## Calculated longitudinal speed of sound, elastic constant C13, Poisson's ratio and elastic constant C12 for crystals that contain selenium

For 11 crystals that contain selenium, longitudinal speed of sound, elastic constant C13, Poisson's ratio and elastic constant C12 were calculated with PBE in the unnamed plane-wave code and are given in the table.

```
crystal	longitudinal speed of sound (km/s)	C13 (GPa)	Poisson's ratio	C12 (GPa)
HfSe2 (I-42d)	1.65	6.38	0.19	-0.7
SnSe2 (I-42d)	2.02	10.94	0.25	0.2
Pb4TeSe3 (R3m)	2.50	20.78	0.31	22.4
GeSe2 (I-42d)	2.58	14.78	0.22	-0.6
GaInCdSe4 (I-4)	3.13	21.01	0.25	21.7
ZnIn2Se4 (I-4)	3.17	21.18	0.25	23.2
SiSe2 (I-42d)	3.20	17.77	0.20	-1.6
Zn3Hg3TeSe3S2 (P31m)	3.37	31.25	0.33	37.6
Ge4TeSe3 (R3m)	3.40	22.32	0.24	23.9
InAgSe2 (I-42d)	3.41	39.27	0.36	39.1
InCuSe2 (I-42d)	3.87	44.75	0.32	44.6
```

The elastic constant C12 ranged from -1.6 GPa for SiSe2 to 44.6 GPa for InCuSe2. In most pairs of crystals, the one with the higher elastic constant C13 also had the higher elastic constant C12. SiSe2 and SnSe2 did not fit the tendency. SiSe2 had the higher elastic constant C13, 17.77 GPa against 10.94 GPa, and still the lower elastic constant C12, -1.6 GPa against 0.2 GPa. Of the crystals listed, 4 contain indium. Their mean elastic constant C12 was 32.1 GPa, that of the others 11.6 GPa.